These are calculated values, not measured ones: minimum direct gaps for 7 crystals that contain cobalt, computed with HSE06 using the unnamed plane-wave code. Before these calculations, the structures had been relaxed with PBEsol. The mean atomic mass is not a calculated result. It follows directly from the chemical formula.

```
crystal     structure  mean atomic mass (u)  minimum direct gap (eV)
Al2CoO4        spinel                  25.3                     5.16
HfTiCo2Sb2        R3m                  98.0                     1.69
CoF2           rutile                  32.3                     5.02
Hf2CoCuGe2        R3m                 104.1                     1.54
Na2GaCoO4        C2/m                  29.8                     4.45
MgCoGeO4         Imma                  31.4                     3.59
CoAgO2           R-3m                  49.7                     3.46
```

The minimum direct gap and the mean atomic mass tend to move in opposite directions in this table. Compare CoF2 with Na2GaCoO4: at 5.02 eV against 4.45 eV, the minimum direct gap of CoF2 is larger, while its mean atomic mass of 32.3 u is higher than the 29.8 u of Na2GaCoO4. The extremes of the minimum direct gap are Al2CoO4 at 5.16 eV and Hf2CoCuGe2 at 1.54 eV.